Computed density, lattice parameter c and volume per atom, crystals of space group Fmmm that contain oxygen

The table lists density, lattice parameter c and volume per atom for 10 crystals of space group Fmmm that contain oxygen, calculated with SevenNet-0 in SevenNet. The mean atomic mass follows directly from the formula and is not a calculated value.

\begin{tabular}{lrrrr}
\hline
crystal & density (g/cm³) & mean atomic mass (u) & c (Å) & volume per atom (Å³) \\
\hline
Li2CuAuO2 & 6.77 & 51.1 & 12.67 & 12.53 \\
In2Sn2IBrO6 & 6.20 & 64.2 & 13.44 & 17.18 \\
ZrSiO4 & 2.06 & 30.6 & 15.38 & 24.58 \\
SnSiO4 & 2.50 & 35.1 & 15.08 & 23.34 \\
TaSb3O8F4 & 5.14 & 46.9 & 15.35 & 15.14 \\
TiSiO4 & 1.80 & 23.3 & 14.26 & 21.55 \\
SiGeO4 & 2.32 & 27.5 & 13.52 & 19.68 \\
Li2AgAuO2 & 7.01 & 58.5 & 13.24 & 13.84 \\
HfSiO4 & 3.13 & 45.1 & 15.13 & 23.96 \\
Ta3SbO8F4 & 5.92 & 54.3 & 15.45 & 15.23 \\
\hline
\end{tabular}

As a rule, though not without exceptions, a crystal with a larger volume per atom has a lower density. The comparison between In2Sn2IBrO6 and TaSb3O8F4 breaks the pattern. The volume per atom is 17.18 Å³ for In2Sn2IBrO6 and 15.14 Å³ for TaSb3O8F4, but the density of In2Sn2IBrO6, 6.20 g/cm³, is higher than the 5.14 g/cm³ found for TaSb3O8F4. In2Sn2IBrO6 is denser than TaSb3O8F4 despite its larger volume per atom. The cause is the mean atomic mass, 64.2 u for In2Sn2IBrO6 and 46.9 u for TaSb3O8F4, as density depends only on mass and volume per atom. The volume per atom ranges from 12.53 Å³ for Li2CuAuO2 to 24.58 Å³ for ZrSiO4.